## Bulk modulus, volume per atom, transverse speed of sound and longitudinal speed of sound of crystals of space group Cmmm that contain oxygen: calculated values

For 16 crystals of space group Cmmm that contain oxygen, the bulk modulus, volume per atom, transverse speed of sound and longitudinal speed of sound were calculated with PET-OMat-S using UPET, and the values are given below.

| crystal | bulk modulus (GPa) | volume per atom (Å³) | transverse speed of sound (km/s) | longitudinal speed of sound (km/s) |
|---|---|---|---|---|
| Ta2NiO6 | 183 | 11.70 | 3.159 | 5.98 |
| MgTa2O6 | 176 | 11.81 | 3.426 | 6.25 |
| TiSnO4 | 187 | 11.67 | 4.112 | 7.53 |
| NbCrO4 | 196 | 11.39 | 4.023 | 7.76 |
| Ta3RuO8 | 229 | 11.79 | 3.179 | 6.23 |
| WMoO6 | 161 | 15.41 | 4.565 | 7.72 |
| ZrGeO4 | 196 | 11.46 | 4.206 | 7.70 |
| YNbO4 | 165 | 13.66 | 3.753 | 7.21 |
| ReW2S6O3 | 92 | 22.82 | 3.469 | 5.93 |
| MoSe2O9 | 121 | 13.44 | 4.966 | 7.89 |
| TiNbCr2O8 | 201 | 10.92 | 4.451 | 8.30 |
| Cu2PbO3 | 99 | 14.04 | 2.227 | 4.45 |
| SrCo2O3 | 75 | 13.69 | 3.372 | 5.46 |
| HfGeO4 | 206 | 11.26 | 3.709 | 6.70 |
| GeTeO4 | 162 | 12.28 | 3.530 | 6.62 |
| SrNi2O3 | 83 | 13.39 | 3.103 | 5.36 |

Where the transverse speed of sound is higher, the longitudinal speed of sound is mostly higher too. Against the trend, a higher transverse speed of sound is found for ZrGeO4 than for NbCrO4 (4.206 km/s and 4.023 km/s), whereas the longitudinal speed of sound of ZrGeO4 is lower: 7.70 km/s, compared with 7.76 km/s. Of all entries, MoSe2O9 has the highest transverse speed of sound, at 4.966 km/s, while Cu2PbO3 has the lowest, at 2.227 km/s.